Crystals of four elements: calculated elastic constant C11, mean nearest-neighbour distance and elastic constant C13

The table lists the elastic constant C11, mean nearest-neighbour distance and elastic constant C13 of 9 crystals of four elements. All values were calculated with PET-MAD-S 1.6 in UPET 0.3.1.

```
crystal     structure  C11 (GPa)  mean nearest-neighbour distance (Å)  C13 (GPa)
Cs2TiWI6        P-3m1      23.88                                 3.04       13.3
NaCaLaBr6        P312      35.82                                 2.93       17.8
AlInAg2Te4        I-4      54.55                                 2.70       37.4
La2MgTlAg4     P4/mmm      66.27                                 3.11       52.8
Li2VAgO4        P-6m2     104.77                                 1.92       11.5
Al4GaSbAs4        R3m     120.19                                 2.47       31.5
AgAuPd2Sn2      P-3m1     126.34                                 2.77       68.2
HfTaZnPt         P4mm     134.06                                 2.79      140.4
TaNbRuC         P-6m2     387.60                                 2.33      183.0
```

The elastic constant C11 ranges from 23.88 GPa for Cs2TiWI6 to 387.60 GPa for TaNbRuC. The elastic constant C11 and the elastic constant C13 tend to rise together. Where the elastic constant C11 is higher, the elastic constant C13 is mostly higher too. Li2VAgO4 and NaCaLaBr6 go against this tendency. The elastic constant C11 of Li2VAgO4 is higher, 104.77 GPa against 35.82 GPa. Yet its elastic constant C13 is lower, 11.5 GPa against 17.8 GPa. Some of these crystals exist only on paper. Calculations like these do not show whether they can be made.